### Point defects in crystals that contain indium and their change in volume per atom and distance to the site's neighbours

This table holds calculated values for 12 point defects in crystals that contain indium. It gives their change in volume per atom and distance to the site's neighbours. PET-OMat-S+D3(BJ) in UPET 0.3.1 was used.

<table>
<tr><th>crystal</th><th>crystal structure</th><th>defect</th><th>change in volume (%)</th><th>mean distance to neighbours (Å)</th></tr>
<tr><td>ScIn3O6</td><td>R3</td><td>Zr-doped, cell of 40 atoms</td><td>0.47</td><td>2.1286</td></tr>
<tr><td>Y3Sc2InN6</td><td>P3m1</td><td>16.7% Ti</td><td>−1.14</td><td>2.2107</td></tr>
<tr><td>ScAl2InN4</td><td>I-4</td><td>Y-doped, cell of 32 atoms</td><td>1.45</td><td>2.2137</td></tr>
<tr><td>InAs</td><td>wurtzite</td><td>N-doped, cell of 36 atoms</td><td>−3.11</td><td>2.2550</td></tr>
<tr><td>In2O3</td><td>R-3c</td><td>12.5% Ce</td><td>3.51</td><td>2.3376</td></tr>
<tr><td>InAlN2</td><td>P3m1</td><td>12.5% Si, +1.6% biaxial strain in the (0001) plane</td><td>4.61</td><td>2.3437</td></tr>
<tr><td>GaInCu2S4</td><td>I-4</td><td>Zn-doped, cell of 32 atoms</td><td>1.07</td><td>2.3531</td></tr>
<tr><td>GaInS2</td><td>R3m</td><td>Zn-doped, cell of 28 atoms</td><td>−0.79</td><td>2.4518</td></tr>
<tr><td>NaSrIn3P4</td><td>P-43m</td><td>Mg-doped, cell of 36 atoms</td><td>−0.21</td><td>2.4790</td></tr>
<tr><td>InBrO</td><td>Pmmn</td><td>25% S</td><td>−1.91</td><td>2.5673</td></tr>
<tr><td>GaIn3P4</td><td>R3m</td><td>25% Se</td><td>5.99</td><td>2.5872</td></tr>
<tr><td>AlGaInSb3</td><td>P3m1</td><td>Zn-doped, cell of 24 atoms</td><td>−0.62</td><td>2.6295</td></tr>
</table>

The largest value of the change in volume per atom is 5.99 %, for GaIn3P4 with 25% Se. The smallest is −3.11 %, for N-doped InAs. No clear tendency connects the distance to the site's neighbours with the change in volume per atom in these crystals. The distance to the site's neighbours of InBrO with 25% S is 2.5673 Å, that of GaIn3P4 with 25% Se is 2.5872 Å. These are almost equal. The change in volume per atom, however, is −1.91 % for InBrO with 25% S and 5.99 % for GaIn3P4 with 25% Se.